## Computed volume per atom and maximum zone-centre phonon frequency without LO shift for crystals that contain chromium

The volume per atom and maximum zone-centre phonon frequency without LO shift in this table rest on calculations with PET-OMat-S in UPET and cover 7 crystals that contain chromium. The calculations do not produce the mean atomic mass. The formula alone determines it.

```
crystal,structure,volume per atom (Å³),"max. phonon at Γ, no LO shift (cm⁻¹)",mean atomic mass (u)
BaCrTeS,Pmm2,29.47,315,87.25
Cr2MoSn6,C222,21.26,176,101.36
K4CrPtF12,R-3m,16.72,630,35.08
ZrHfTi2Cr8,P3m1,14.19,362,65.12
Cr2AsP,Pmn2_1,13.35,397,52.47
VCr5Co4,P4/mmm,11.74,295,54.67
Cr3TlB4,Pmmm,10.28,895,50.45
```

- A higher mean atomic mass generally goes along with a lower maximum zone-centre phonon frequency without LO shift in this table, although the trend is not strict.
- BaCrTeS runs against this trend. Its mean atomic mass is higher than that of VCr5Co4 (87.25 u against 54.67 u), yet its maximum zone-centre phonon frequency without LO shift is higher (315 cm⁻¹ against 295 cm⁻¹).
- At 895 cm⁻¹, the maximum zone-centre phonon frequency without LO shift of Cr3TlB4 is the highest in the table. The lowest maximum zone-centre phonon frequency without LO shift belongs to Cr2MoSn6, with 176 cm⁻¹.